Table of volume per atom and density for a set of crystals of space group P-3m1

For 7 crystals of space group P-3m1, the volume per atom and density have been calculated with TPSS, using VASP 6.6.1. The results are collected in the table below. Unlike the other columns, the mean atomic mass was not calculated but derived from the formula.

| crystal | volume per atom (Å³) | mean atomic mass (u) | density (g/cm³) |
|---|---|---|---|
| Hf2N2O | 11.83 | 80.2 | 11.259 |
| Hf2SeN2 | 15.02 | 92.8 | 10.260 |
| Al3Pt2 | 16.10 | 94.2 | 9.715 |
| AuPd | 16.25 | 151.7 | 15.504 |
| La2O3 | 16.40 | 65.2 | 6.598 |
| LiAuSn2 | 22.64 | 110.3 | 8.091 |
| Rb2PtC2 | 27.11 | 78.0 | 4.778 |

The volume per atom ranges from 11.83 Å³ for Hf2N2O to 27.11 Å³ for Rb2PtC2. Crystals with a higher density tend to have a smaller volume per atom, although the relation is not strict. This does not hold for AuPd and Hf2SeN2. The density is 15.504 g/cm³ for AuPd and 10.260 g/cm³ for Hf2SeN2, while the volume per atom is 16.25 Å³ and 15.02 Å³, so the volume per atom of AuPd is larger. The atoms of AuPd occupy more volume than those of Hf2SeN2. They are, however, heavier on average (151.7 u against 92.8 u), and this accounts for the greater density of AuPd.